The following table collects calculated band gap, electron affinity and ionisation energy for 9 films with (110) faces. We obtain them with PBE+D3(BJ) in Quantum ESPRESSO. Before these calculations, the crystal structures were relaxed with r2SCAN.

| crystal | crystal structure | film | band gap (eV) | electron affinity (eV) | ionisation energy (eV) |
|---|---|---|---|---|---|
| LiF(110) | rock salt | 4.3 Å | 5.6 | 1.2 | 6.8 |
| AlN(110) | zinc blende | 9.3 Å | 2.7 | 3.0 | 5.6 |
| NaNO2(110) | Imm2 | 14.8 Å | 2.4 | 3.3 | 5.7 |
| GaAs(110) | zinc blende | 18.4 Å | 0.9 | 4.0 | 4.9 |
| Al7Sb2As5(110) | – | 14 Å, Sb at the surface | 0.4 | 4.4 | 4.7 |
| AlAs(110) | – | 14 Å, As at the surface | 0.9 | 4.4 | 5.3 |
| Al7As5P2(110) | – | 14 Å, P at the surface | 0.8 | 4.5 | 5.3 |
| CdHgS2(110) | Pmn2_1 | 14.6 Å | 0.9 | 4.8 | 5.7 |
| ZnF2(110) | rutile | 10.2 Å | 3.1 | 4.9 | 8.0 |

- The smallest band gap belongs to Al7Sb2As5(110) (0.4 eV), the largest band gap to LiF(110) (5.6 eV).
- Crystals with a higher ionisation energy mostly have a larger band gap as well.
- Al7As5P2(110) runs against this tendency: its ionisation energy is higher than that of GaAs(110) (5.3 eV against 4.9 eV), yet its band gap is smaller (0.8 eV against 0.9 eV).